Calculated formation energy and band gap for crystals of space group R32

Calculated formation energy and band gap for 20 crystals of space group R32. Method r2SCAN, program GPAW 26.7.0. Note on mean atomic mass: derived from the formula only.

| crystal | formation energy (eV/atom) | band gap (eV) | mean atomic mass (u) |
|---|---|---|---|
| BaSc2B2O7 | -3.163 | 4.63 | 30.1 |
| SrAl2SnO6 | -2.654 | 1.28 | 35.6 |
| Sc2PbB2O7 | -2.779 | 4.59 | 35.9 |
| BaZrAl2O6 | -3.117 | 3.53 | 37.9 |
| Mg5In | -0.058 | 0.00 | 39.4 |
| TiAl2PbO6 | -2.551 | 0.97 | 40.5 |
| LaYSc2O6 | -3.787 | 4.56 | 41.4 |
| LuYSc2O6 | -3.734 | 4.22 | 45.0 |
| Al2SnPbO6 | -2.160 | 0.27 | 47.6 |
| Mg3Zn3Se4O2 | -1.085 | 0.00 | 51.4 |
| Mg5Au | -0.203 | 0.00 | 53.1 |
| ZrNb5N6 | -1.412 | 0.00 | 53.3 |
| LuYO3 | -3.830 | 4.85 | 62.4 |
| Hf3Ti3N4 | -1.532 | 0.00 | 73.5 |
| Mo3As2P | -0.415 | 0.00 | 78.1 |
| Ta2NbN3 | -1.333 | 0.00 | 82.8 |
| Ag3SBr | -0.272 | 0.74 | 87.1 |
| Ag5Sn | 0.014 | 0.00 | 109.7 |
| Nb3Al2W3 | -0.149 | 0.00 | 110.5 |
| Nb3Ga2W3 | -0.101 | 0.00 | 121.2 |

Range of formation energy: from -3.830 eV/atom for LuYO3 to 0.014 eV/atom for Ag5Sn. Where the band gap is larger, the formation energy is mostly lower. Ag3SBr and Hf3Ti3N4 go against the trend. Band gap: 0.74 eV and 0.00 eV. Formation energy: -0.272 eV/atom and -1.532 eV/atom, so the formation energy of Ag3SBr is higher.

The results do not establish that all these crystals can be prepared. Several may exist only on paper.